The following values of the volume per atom, formation energy and density refer to 16 crystals of space group Cmmm that contain tungsten and were obtained from LDA calculations performed with VASP 6.6.1. The mean atomic mass is included for reference. It is derived from the composition, not calculated.

```
crystal,volume per atom (Å³),formation energy (eV/atom),density (g/cm³),mean atomic mass (u)
W3MoO12,13.56,-2.41,6.4,52.5
TaNbW2S8,18.73,-0.85,6.6,74.8
NbV2WO8,10.27,-2.71,6.8,42.2
V2WMoO8,10.04,-2.56,7.0,42.5
CrWSi4,12.46,-0.41,7.7,58.0
InWO4,11.81,-2.15,8.5,60.4
NbRuW2O8,10.91,-2.31,8.7,57.5
Hf2NbWO8,11.72,-3.15,9.0,63.5
TaNbW2O8,11.20,-2.63,9.5,64.1
Hf2TaWO8,11.73,-3.17,10.0,70.8
IrWO4,10.81,-1.76,11.3,73.3
W2SiGe,14.64,0.28,13.3,117.1
NbV2W3,14.78,-0.06,14.0,124.4
NbW,16.17,-0.07,14.2,138.4
TaV2W3,14.81,-0.06,15.6,139.1
TaW,16.25,-0.07,18.6,182.4
```

Of all entries, the volume per atom is largest for TaNbW2S8 and smallest for V2WMoO8, the values being 18.73 Å³ and 10.04 Å³ respectively. A tendency can be seen for the mean atomic mass to be higher in those crystals whose volume per atom is larger. An exception is W3MoO12 compared with IrWO4: its volume per atom is larger, 13.56 Å³ against 10.81 Å³, yet its mean atomic mass, 52.5 u, is lower than the 73.3 u of IrWO4. A mean volume per atom of 11.34 Å³ is found for the 9 entries that contain oxygen, compared with 15.41 Å³ for the rest of the table.